Calculated band gap, ionisation energy and electron affinity for films that contain aluminium

The table below lists the band gap, ionisation energy and electron affinity of 8 films that contain aluminium, all calculated with revTPSS in VASP. For the geometry, the structures were taken as relaxed earlier with PBEsol.

```
crystal           crystal structure                     film  band gap (eV)  ionisation energy (eV)  electron affinity (eV)
Na3AlP2(001)                   Ibam                    4.5 Å            0.9                    2.81                     1.9
Al4Ga3In2N9(010)                  –  14 Å, In at the surface            0.3                    4.46                     4.1
AlBP2(11-20)                    R3m                    5.3 Å            0.6                    4.55                     3.9
AlInTeC(11-20)                  R3m                    7.7 Å            1.1                    4.89                     3.8
Al2AsP(11-20)                   R3m                    9.9 Å            0.8                    5.55                     4.7
Al2GaN3(010)                      –  14 Å, Al at the surface            2.4                    5.59                     3.2
AlN(10-10)                 wurtzite                   10.8 Å            2.8                    5.66                     2.9
LiAlO2(001)                P4_12_12                    9.4 Å            4.0                    6.32                     2.3
```

Among these crystals, LiAlO2(001) has the highest ionisation energy (6.32 eV). The lowest value, 2.81 eV, is found for Na3AlP2(001). Next, compare ionisation energy and band gap. In this table, a higher ionisation energy usually goes along with a larger band gap. Exceptions do occur, such as AlBP2(11-20) compared with Na3AlP2(001). With 4.55 eV against 2.81 eV, AlBP2(11-20) has the higher ionisation energy, but its band gap (0.6 eV) is smaller than that of Na3AlP2(001) (0.9 eV).